### Minimum optical phonon frequency and density of crystals that contain lanthanum

Below you'll find 14 crystals that contain lanthanum with their minimum optical phonon frequency and density. These are calculated values. The method was SevenNet-l3i5, run in SevenNet.

\begin{tabular}{lrrr}
\hline
crystal & structure & min. optical phonon at Γ (cm⁻¹) & density (g/cm³) \\
\hline
La2HC & R-3m & 82.43 & 6.028 \\
La3AlO6 & Amm2 & 80.26 & 6.025 \\
La3InN & Pm-3m & 45.92 & 6.662 \\
La5YO9 & P3m1 & 44.51 & 6.351 \\
Li2La & cubic Laves & 32.26 & 3.223 \\
LaRu3SiGe & P6/mmm & -28.10 & 8.619 \\
KLaZr2O6 & Amm2 & -34.93 & 5.136 \\
LaYAl2Se6 & R32 & -104.93 & 5.253 \\
NaLaZr2O6 & P4/mmm & -113.67 & 5.086 \\
LaYAl2S6 & R32 & -123.13 & 3.873 \\
LaSc2AlO6 & P3m1 & -123.44 & 4.916 \\
LaAl2SbO6 & I-42m & -178.46 & 6.235 \\
La2SnPbO6 & P4/mmm & -238.05 & 7.290 \\
LaNbPb2O6 & P4/mmm & -346.55 & 7.486 \\
\hline
\end{tabular}

I see no clear relation between minimum optical phonon frequency and density in this table. LaRu3SiGe has the highest density in the table, at 8.619 g/cm³. Li2La has the lowest, at 3.223 g/cm³. In the phonon table, a negative frequency stands for an imaginary one. An imaginary frequency means that the structure is not stable in this form.